**The ionisation energy, minimum direct gap and surface energy of films that contain magnesium as calculated**

This table holds calculated ionisation energy, minimum direct gap and surface energy for 12 films that contain magnesium. I ran the calculations in GPAW at the PBEsol level.

| crystal | crystal structure | film | ionisation energy (eV) | minimum direct gap (eV) | surface energy (J/m²) |
|---|---|---|---|---|---|
| MgF2(001) | rutile | 10.7 Å | 7.8 | 6.09 | 1.04 |
| Na2MgCl4(100) | Pbam | 6.9 Å | 6.9 | 4.11 | 0.33 |
| MgTiO3(11-20) | R-3 | 5.1 Å | 6.8 | 3.25 | 1.26 |
| Mg3Se2S(010) | Cmc2_1 | 10.8 Å | 6.3 | 2.72 | 0.50 |
| MgZn3S4(11-20) | P3m1 | 7.7 Å | 6.2 | 2.82 | 0.49 |
| CsMgCl3(10-10) | P6_3/mmc | 12.5 Å | 6.2 | 5.15 | 0.10 |
| MgZn4S5(100) | I-4 | 8.6 Å | 6.0 | 1.71 | 1.00 |
| Mg3HgTe2S2(11-20) | P3m1 | 6.5 Å | 5.5 | 2.08 | 0.33 |
| Mg3Zn2CdTe6(10-10) | P31m | 20.1 Å | 5.5 | 1.71 | 0.30 |
| MgHg2Te3(100) | I-4m2 | 4.6 Å | 5.3 | 1.52 | 0.20 |
| Sr2MgB2O6(100) | C2/m | 7.9 Å | 4.5 | 3.40 | 0.96 |
| KMgAs(11-20) | P6_3mc | 4.5 Å | 3.0 | 1.03 | 0.42 |

The minimum direct gap of MgF2(001), 6.09 eV, is the largest in the table, and that of KMgAs(11-20), 1.03 eV, is the smallest. In most pairs of crystals, the one with the higher ionisation energy also has the larger minimum direct gap. The tendency does not hold for MgZn4S5(100) and Sr2MgB2O6(100). The ionisation energy of MgZn4S5(100) is higher (6.0 eV against 4.5 eV), but its minimum direct gap (1.71 eV) is smaller than that of Sr2MgB2O6(100) (3.40 eV). Compared with CsMgCl3(10-10), MgTiO3(11-20) is also out of line. Its ionisation energy is higher (6.8 eV against 6.2 eV), whereas its minimum direct gap is smaller (3.25 eV against 5.15 eV). The 3 crystals that contain tellurium have a mean minimum direct gap of 1.77 eV, the others one of 3.36 eV. The crystals Mg3Se2S(010) and CsMgCl3(10-10) have nearly the same ionisation energy (6.3 eV and 6.2 eV), but their minimum direct gap differs clearly: 2.72 eV against 5.15 eV.